Calculated distance to the site's neighbours, maximum gap near the Fermi level and change in volume per atom of point defects in crystals that contain sulfur

The table lists the distance to the site's neighbours, maximum gap near the Fermi level and change in volume per atom of 12 point defects in crystals that contain sulfur, as calculated with r2SCAN in the unnamed plane-wave code.

| crystal | crystal structure | defect | mean distance to neighbours (Å) | max. gap near the Fermi level (eV) | change in volume (%) |
|---|---|---|---|---|---|
| ZnS | R3m | 5% C | 2.03 | 2.47 | -2.1 |
| BeAg2SnS4 | I-4 | Ge-doped, cell of 32 atoms | 2.25 | 1.53 | -1.8 |
| MgCd4Te4S | Cm | As-doped, cell of 50 atoms | 2.59 | 1.28 | -1.0 |
| SnS2 | Fd-3m | 12.5% Au | 2.51 | 0.52 | -1.0 |
| MgZn2CdS4 | P3m1 | Ga-doped, cell of 32 atoms | 2.43 | 2.11 | -0.4 |
| Cu2S | P4_32_12 | 12.5% P | 2.27 | 0.81 | 0.0 |
| PtS | P4_2/mmc | Li-doped, cell of 32 atoms | 2.38 | 0.92 | 0.2 |
| Sr4Te3S | Pm-3m | K-doped, cell of 32 atoms | 3.35 | 2.39 | 0.4 |
| In5AgSe4S4 | P-42m | Zr-doped, cell of 28 atoms | 2.50 | 0.66 | 1.0 |
| Cd3SeS2 | I-4m2 | Br-doped, cell of 30 atoms | 2.88 | 1.32 | 1.9 |
| Pb3SeS2 | I4/mmm | I-doped, cell of 30 atoms | 3.28 | 0.76 | 2.2 |
| Ga2S3 | P6_1 | Pb-doped, cell of 30 atoms | 2.69 | 1.58 | 4.5 |

The largest change in volume per atom in the table is found for Pb-doped Ga2S3 (4.5 %), the smallest for ZnS with 5% C (-2.1 %). Where the distance to the site's neighbours is larger, the change in volume per atom is, as a rule, larger too. Against this trend, the change in volume per atom of As-doped MgCd4Te4S (-1.0 %) is smaller than that of Li-doped PtS (0.2 %), even though the distance to the site's neighbours of As-doped MgCd4Te4S (2.59 Å) is larger than that of Li-doped PtS (2.38 Å). For K-doped Sr4Te3S relative to Pb-doped Ga2S3, too, the tendency is not observed. With 3.35 Å against 2.69 Å, the distance to the site's neighbours of K-doped Sr4Te3S is larger, whereas its change in volume per atom of 0.4 % is smaller than the value of 4.5 % found for Pb-doped Ga2S3. A mean change in volume per atom of 1.7 % is found for the 3 crystals that contain selenium, compared with -0.1 % for the remainder.